## How crystals that contain calcium compare: Fermi velocities

We calculated the Fermi velocities of 6 crystals that contain calcium. The method was r2SCAN, and the program was GPAW 26.7.0. The results fill the table below. The crystal structures were relaxed beforehand with a different method, PBE. The mean atomic mass is bookkeeping. It follows from the formula of each crystal.

| crystal | structure | mean Fermi velocity (×10⁵ m/s) | mean atomic mass (u) |
|---|---|---|---|
| CaAlSi | P-6m2 | 7.0 | 32 |
| CaCuO2 | P4/mmm | 6.8 | 34 |
| CaAg | Cmcm | 5.7 | 74 |
| CaGe | Cmcm | 4.4 | 56 |
| Ca2P | R-3m | 3.6 | 37 |
| CaLa2Zr | P-3m1 | 2.9 | 102 |

The Fermi velocity and the mean atomic mass tend to move in opposite directions. Where the Fermi velocity is higher, the mean atomic mass is usually lower. The tendency does not hold for CaAg and Ca2P. With 5.7 ×10⁵ m/s against 3.6 ×10⁵ m/s, CaAg has the higher Fermi velocity, but with 74 u against 37 u, its mean atomic mass is higher. At the top for Fermi velocity stands CaAlSi, with 7.0 ×10⁵ m/s. At the bottom stands CaLa2Zr, with 2.9 ×10⁵ m/s.